This table holds calculated values of the minimum direct gaps for 10 crystals of space group R3c. The calculations were done in VASP 6.6.1 at the r2SCAN+rVV10 level. Before these calculations, the structures were relaxed with a different method, PBEsol. We should keep in mind that the mean atomic mass comes from the formula alone, not from the calculations.

| crystal | mean atomic mass (u) | minimum direct gap (eV) |
|---|---|---|
| GaInO3 | 47 | 2.4 |
| AlInO3 | 38 | 3.1 |
| YInO3 | 50 | 3.3 |
| AlBiO3 | 57 | 3.4 |
| ScInO3 | 42 | 3.4 |
| GaBiO3 | 65 | 3.7 |
| LiNbO3 | 30 | 3.9 |
| LiTaO3 | 47 | 4.3 |
| ScAlO3 | 24 | 5.4 |
| LuAlO3 | 50 | 6.1 |

The mean atomic mass does not follow the minimum direct gap in any clear way across this table. For the 4 crystals that contain indium, the mean minimum direct gap comes to 3.0 eV. The remaining crystals average 4.5 eV.